## Change in volume per atom and distance to the site's neighbours of point defects in crystals that contain zinc

For 12 point defects in crystals that contain zinc, change in volume per atom and distance to the site's neighbours were calculated with MACE-MPA-0, using MACE. The results are tabulated below.

| crystal | crystal structure | defect | change in volume (%) | mean distance to neighbours (Å) |
|---|---|---|---|---|
| Mg3Zn2CdS6 | P3m1 | 16.7% I | 8.597 | 2.92 |
| Zn6Te3SeS2 | P3m1 | 16.7% Ga | 3.869 | 2.64 |
| Zn2CdSe3 | P3m1 | Bi-doped, cell of 24 atoms | 2.462 | 2.64 |
| Zn2TeS | P3m1 | 6.25% Al | -0.265 | 2.63 |
| ZnGeAs2 | I-42d | Sn-doped, cell of 32 atoms | 1.304 | 2.61 |
| Mg2ZnCd2S5 | Imm2 | As-doped, cell of 30 atoms | 1.727 | 2.58 |
| Zn4Cd2Te3Se3 | P3m1 | 16.7% Al | -0.880 | 2.46 |
| ZnHgTeS | R3m | Al-doped, cell of 28 atoms | -0.590 | 2.41 |
| CaZn3O4 | Amm2 | 12.5% N | 0.766 | 2.04 |
| Zn5CdO6 | P3m1 | Fe-doped, cell of 36 atoms | 0.472 | 2.04 |
| ZnSnO3 | P2/c | 12.5% Al | -2.484 | 2.02 |
| MgZn2O3 | Imm2 | Ga-doped, cell of 30 atoms | 0.242 | 1.90 |

At the top of the change in volume per atom range is Mg3Zn2CdS6 with 16.7% I with 8.597 %. At the bottom is ZnSnO3 with 12.5% Al with -2.484 %. As a rule, the change in volume per atom is larger in crystals whose distance to the site's neighbours is larger. Zn2TeS with 6.25% Al and CaZn3O4 with 12.5% N go against this tendency. Zn2TeS with 6.25% Al has the larger distance to the site's neighbours (2.63 Å against 2.04 Å), yet its change in volume per atom is smaller: -0.265 % against 0.766 %. Averaged over the 3 crystals that contain magnesium, change in volume per atom is 3.522 %. Over the remaining crystals it is 0.517 %.